The table below lists 19 phosphorus-doped crystals with their density of states near the Fermi level and distance to the site's neighbours. All values were calculated with PBEsol in the unnamed code.

```
crystal,crystal structure,defect,DOS within 0.4 eV of the Fermi level (states/eV per atom),mean distance to neighbours (Å)
YB6,Pm-3m,"P-doped, cell of 56 atoms",0.14,1.884
YB4,P4/mbm,"P-doped, cell of 40 atoms",0.13,1.886
ZrB2,P6/mmm,"P-doped, cell of 24 atoms",0.20,1.952
Mg2VO4,spinel,"P-doped, cell of 28 atoms",0.29,2.032
RuWO4,P-42_1m,"P-doped, cell of 24 atoms",0.28,2.128
Cu2GeS3,Imm2,"P-doped, cell of 30 atoms",0.21,2.222
Ti2AlN,P6_3/mmc,"P-doped, cell of 32 atoms",0.45,2.239
Si2GeC,P3m1,"P-doped, cell of 36 atoms",0.24,2.244
Mg6ZnCrO8,P4/mmm,"P-doped, cell of 32 atoms",0.04,2.288
HfTaNb4N6,Amm2,"P-doped, cell of 24 atoms",0.30,2.359
Nb4CN2,I-4m2,"P-doped, cell of 35 atoms",0.47,2.365
Nb4N5,I4/m,"P-doped, cell of 36 atoms",0.26,2.421
Si2Ge7Sn,R3m,"P-doped, cell of 30 atoms",0.16,2.423
Ge,diamond,"P-doped, cell of 54 atoms",0.08,2.433
Ge9Sn,R3m,"P-doped, cell of 30 atoms",0.15,2.436
WN,wurtzite,"P-doped, cell of 36 atoms",0.54,2.504
SiGe3Sn2,P3m1,"P-doped, cell of 24 atoms",0.16,2.530
RbCd4As3,R-3m,"P-doped, cell of 32 atoms",0.08,2.859
ThGeTe,I4/mmm,"P-doped, cell of 30 atoms",0.29,3.393
```

Knowing the distance to the site's neighbours of a crystal here does not tell you much about its density of states near the Fermi level. P-doped Ti2AlN and P-doped Si2GeC have nearly the same distance to the site's neighbours (2.239 Å and 2.244 Å), but clearly different values of the density of states near the Fermi level: 0.45 states/eV per atom and 0.24 states/eV per atom. Averaged over the 5 crystals that contain nitrogen, the density of states near the Fermi level is 0.40 states/eV per atom. For the remaining crystals the mean is 0.17 states/eV per atom.